Computed net spin moment per atom, formation energy and volume per atom for crystals that contain iron

The table below lists the net spin moment per atom, formation energy and volume per atom of 9 crystals that contain iron, calculated with PBE in VASP 6.6.1.

```
crystal,structure,net moment per atom (μB),formation energy (eV/atom),volume per atom (Å³)
Hf3Fe2Si3,Cmcm,0.000,-0.77,15.3
Fe4RuMo10,Amm2,0.168,0.03,14.3
Ta7Fe6B2C6,P6/m,0.203,-0.08,11.2
La4Fe3Sb8,P-4m2,0.211,-0.63,26.7
Nb9Fe4Ge,I4/mcm,0.353,-0.14,16.0
LiFeCl4,Cmmm,0.827,-1.06,22.9
FeNi2Pt,R-3m,1.051,-0.03,12.6
FePd3,Cu3Au type,1.080,-0.10,14.7
MnFe2Co9,P4/mmm,1.798,0.04,11.1
```

Compare the volume per atom and formation energy columns: a larger volume per atom tends to go with a lower formation energy. Ta7Fe6B2C6 and Fe4RuMo10 break the rule: Fe4RuMo10 has a larger volume per atom (14.3 Å³ against 11.2 Å³) and still a higher formation energy (0.03 eV/atom against -0.08 eV/atom). La4Fe3Sb8 has the largest volume per atom, 26.7 Å³, and MnFe2Co9 the smallest, 11.1 Å³. Since PBE usually gives volumes a bit larger than measured, its densities tend to be a bit too low.